**Table of longitudinal speed of sound and bulk modulus for crystals of space group Imm2**

The 8 crystals of space group Imm2 in this table are compared by longitudinal speed of sound and bulk modulus. The calculations used PET-MAD-S 1.6 and were run in UPET.

```
crystal     longitudinal speed of sound (km/s)  bulk modulus (GPa)
B3SbAs2                                    6.9              123.47
Al4GaAs2P3                                 6.4               73.53
Al5As3P2                                   6.4               72.10
MgBe4Se4S                                  5.9               72.37
Ga3AsP2                                    5.4               71.86
TaNbBi2                                    4.1              122.11
GaInTlSb3                                  3.4               43.28
GaIn2Bi3                                   2.9               35.10
```

With some exceptions, the crystals with higher bulk moduli are also those with higher longitudinal speeds of sound. The tendency does not hold for TaNbBi2 and Al5As3P2. The bulk modulus of TaNbBi2, 122.11 GPa, is higher than that of Al5As3P2, 72.10 GPa, but its longitudinal speed of sound, 4.1 km/s, is lower than the 6.4 km/s of Al5As3P2. B3SbAs2 has the highest longitudinal speed of sound in the table (6.9 km/s). The lowest longitudinal speed of sound is found for GaIn2Bi3 (2.9 km/s). Although the bulk modulus of B3SbAs2 (123.47 GPa) is close to that of TaNbBi2 (122.11 GPa), the longitudinal speed of sound of B3SbAs2 is 6.9 km/s, clearly different from the 4.1 km/s of TaNbBi2. The mean longitudinal speed of sound is 6.3 km/s for the 4 crystals that contain arsenic and 4.1 km/s for all others.